Crystals of space group Imm2 that contain nickel: Young's modulus, density and bulk modulus

Listed below are 16 crystals of space group Imm2 that contain nickel. For each, the Young's modulus, density and bulk modulus were obtained by calculation with MACE-MPA-0 in MACE 0.3.16.

```
crystal,Young's modulus (GPa),density (g/cm³),bulk modulus (GPa)
NiPtMo,320.44,13.8,282
CoNi3Rh,264.74,9.5,216
NiCuRu,204.19,10.0,205
TiAl2Ni2W,256.46,8.4,204
Ni3Pd,202.92,9.6,190
FeCoNi,190.00,8.5,172
CoNiIrSi6,124.97,6.3,171
CoNiOsSi6,87.83,6.3,170
CoNiRuSi6,88.80,5.2,170
Ni3Au,155.16,12.1,168
CoNiPdSi6,90.25,5.1,156
FeNiRuSi6,120.46,5.2,155
CoNi2Si4Ge2,130.74,5.7,148
CoNi2Si3Ge3,118.03,6.1,138
TiNiS2,97.22,4.8,94
Zn2NiTe3,45.23,5.7,47
```

- A higher Young's modulus goes, as a rule, with a higher bulk modulus.
- An exception is CoNi2Si4Ge2 compared with CoNiOsSi6. Although CoNi2Si4Ge2 has the higher Young's modulus, 130.74 GPa against 87.83 GPa, its bulk modulus of 148 GPa is lower than the 170 GPa of CoNiOsSi6.
- Of all crystals listed, NiPtMo has the highest bulk modulus (282 GPa) and Zn2NiTe3 the lowest (47 GPa).